Listed here are 13 crystals of three elements together with their effective electron mass and band gap. The values were computed with PW91 in GPAW 26.7.0. Structural relaxation had been carried out earlier with PBE, not with the method of these calculations. Mean atomic masses follow from the formulas alone and are not part of the computed results.

\begin{tabular}{lrrrr}
\hline
crystal & structure & electron mass (mₑ) & mean atomic mass (u) & band gap (eV) \\
\hline
Si2CO6 & C222 & 0.547 & 18 & 6.00 \\
CaCO3 & R-3c & 1.887 & 20 & 5.03 \\
Li2ZnO2 & P2\_1/c & 0.494 & 22 & 2.34 \\
Li2PtH4 & I4/mmm & 0.363 & 30 & 1.82 \\
YAlO3 & cubic perovskite & 0.471 & 33 & 2.88 \\
Na2PtH4 & I4/mmm & 0.541 & 35 & 2.10 \\
SnSiO4 & P2\_1 & 0.603 & 35 & 2.58 \\
SnSiO4 & C222\_1 & 0.667 & 35 & 2.98 \\
SiGe5N8 & R-3m & 0.317 & 36 & 2.11 \\
Ga2Ge2O7 & C2/c & 0.289 & 36 & 2.49 \\
Na2PtC2 & P-3m1 & 0.148 & 53 & 0.34 \\
K2PtC2 & P-3m1 & 0.266 & 59 & 0.95 \\
Rb2PtC2 & P-3m1 & 0.300 & 78 & 1.10 \\
\hline
\end{tabular}

The effective electron mass ranges from 0.148 mₑ for Na2PtC2 to 1.887 mₑ for CaCO3. The data show that a larger effective electron mass is usually found alongside a larger band gap. One departure from this concerns Ga2Ge2O7 and Li2PtH4. Although the band gap of Ga2Ge2O7 is larger, at 2.49 eV against 1.82 eV, its effective electron mass is smaller, at 0.289 mₑ against 0.363 mₑ.